For 9 crystals of space group P6/mmm that contain tin, the lattice parameter c and basal-plane Drude plasma energy listed here come from calculations with PBEsol, carried out in the unnamed plane-wave code. One column stands apart: the mean atomic mass is read off the formula, not obtained from the calculations.

| crystal | c (Å) | basal-plane Drude plasma energy (eV) | mean atomic mass (u) |
|---|---|---|---|
| PdSn | 4.418 | 4.1 | 112.6 |
| PtSn | 4.483 | 3.4 | 156.9 |
| Ni3AuSn2 | 4.195 | 3.6 | 101.7 |
| InNi3Sn2 | 4.216 | 3.1 | 88.1 |
| BaSn5 | 5.195 | 5.1 | 121.8 |
| Ni3CuSn2 | 4.225 | 3.2 | 79.5 |
| In2Ni3Sn | 4.372 | 3.7 | 87.4 |
| Ni3Sn2Sb | 4.235 | 4.5 | 89.2 |
| CoSn | 4.170 | 1.8 | 88.8 |

In most cases, the crystals with the higher basal-plane Drude plasma energy are also the ones with the larger lattice parameter c. Ni3Sn2Sb and PtSn go against the tendency: Ni3Sn2Sb has the higher basal-plane Drude plasma energy of the two (4.5 eV against 3.4 eV), while its lattice parameter c is smaller (4.235 Å against 4.483 Å). Of all the crystals listed, BaSn5 has the highest basal-plane Drude plasma energy, namely 5.1 eV, and CoSn the lowest, namely 1.8 eV.